# Point defects in crystals that contain germanium: change in volume per atom, substitution energy and distance to the site's neighbours

Here are 13 point defects in crystals that contain germanium with their change in volume per atom, substitution energy and distance to the site's neighbours. The values were calculated with PET-OMat-S, using UPET.

```
crystal,crystal structure,defect,change in volume (%),substitution energy (eV),mean distance to neighbours (Å)
Si2Ge3Sn,P3m1,"In-doped, cell of 24 atoms",-0.367,0.24,2.605
ZrTiGe2O8,Immm,"Bi-doped, cell of 36 atoms",4.128,2.59,2.207
Ge2SnTe2Se,Cm,"Bi-doped, cell of 24 atoms",0.189,0.96,3.094
Ca2ZnGe3H2,Pm,"Sr-doped, cell of 32 atoms",1.351,-0.11,2.541
CdGeP2,R3m,"In-doped, cell of 28 atoms",0.861,-0.48,2.635
SiGe3O8,Cmmm,"Sb-doped, cell of 48 atoms",2.843,4.31,1.978
Pt2Ge,P-62m,"Al-doped, cell of 27 atoms",-0.414,-1.37,2.579
Ir4SiGe3,R3,"Sb-doped, cell of 32 atoms",2.406,1.39,2.924
HfGeSn2O8,Immm,"In-doped, cell of 24 atoms",1.310,2.12,2.159
ZnGeN2,Pna2_1,"B-doped, cell of 32 atoms",-3.638,0.16,1.633
NbWSi3Ge,Pm,"Sb-doped, cell of 24 atoms",2.794,1.36,2.790
Cu2GeO4,I4_1/amd,"Al-doped, cell of 28 atoms",-0.450,-2.45,1.797
Ru4Si3Ge,R3,"Co-doped, cell of 32 atoms",-0.922,0.24,2.689
```

The substitution energy and the change in volume per atom mostly move together in this table, with a higher substitution energy usually meaning a larger change in volume per atom. An example that does not fit is Co-doped Ru4Si3Ge, whose substitution energy of 0.24 eV is higher than the -0.48 eV of In-doped CdGeP2, while its change in volume per atom, at -0.922 %, is smaller than the 0.861 % of In-doped CdGeP2. Likewise, Bi-doped Ge2SnTe2Se has a higher substitution energy than Sr-doped Ca2ZnGe3H2 (0.96 eV and -0.11 eV), but the change in volume per atom of Bi-doped Ge2SnTe2Se is smaller than that of Sr-doped Ca2ZnGe3H2, with 0.189 % against 1.351 %. The defects are neutral, and their energies refer to atoms exchanged with the pure elements.